Each of the 14 crystals of space group I4/mmm that contain carbon in the table was calculated with PBEsol in the unnamed plane-wave code, and the columns give the resulting basal-plane product of resistivity and mean free path, density and volume per atom.

```
crystal   basal-plane product of resistivity and mean free path (×10⁻¹⁶ Ω m²)  density (g/cm³)  volume per atom (Å³)
Nb2MoCN2                                                                  4.9              8.5                  10.5
Ta2NbC3                                                                   6.8             12.4                  11.0
Ti3CN2                                                                    7.3              5.4                   9.5
Ag2BC2                                                                    8.3              6.8                  12.2
TiTa2C3                                                                   8.7             11.6                  10.6
YNi2B2C                                                                   9.3              6.3                  10.6
ZrTa2C3                                                                   9.3             11.8                  11.5
HfTa2C3                                                                   9.4             14.1                  11.3
Pd2BC2                                                                   10.0              8.1                  10.2
LuC2                                                                     10.8              8.9                  12.3
LaRh2B2C                                                                 11.9              8.3                  12.7
Hf2TiC3                                                                  30.5             10.6                  11.5
ZrHf2C3                                                                  32.2             10.8                  12.4
Zr2HfC3                                                                  34.0              8.7                  12.6
```

Where the volume per atom is larger, the basal-plane product of resistivity and mean free path is usually larger too. Against this tendency, Ag2BC2 combines a larger volume per atom than Pd2BC2 (12.2 Å³ against 10.2 Å³) with a basal-plane product of resistivity and mean free path that is smaller (8.3 ×10⁻¹⁶ Ω m² against 10.0 ×10⁻¹⁶ Ω m²). In the series TiTa2C3 8.7 ×10⁻¹⁶ Ω m², ZrTa2C3 9.3 ×10⁻¹⁶ Ω m², HfTa2C3 9.4 ×10⁻¹⁶ Ω m², one element moves down its group, and the basal-plane product of resistivity and mean free path rises at each step. For the 4 crystals that contain hafnium, the mean basal-plane product of resistivity and mean free path comes to 26.5 ×10⁻¹⁶ Ω m². The remaining crystals average 8.7 ×10⁻¹⁶ Ω m². Of all entries, Zr2HfC3 has the largest basal-plane product of resistivity and mean free path, 34.0 ×10⁻¹⁶ Ω m², and Nb2MoCN2 the smallest, 4.9 ×10⁻¹⁶ Ω m².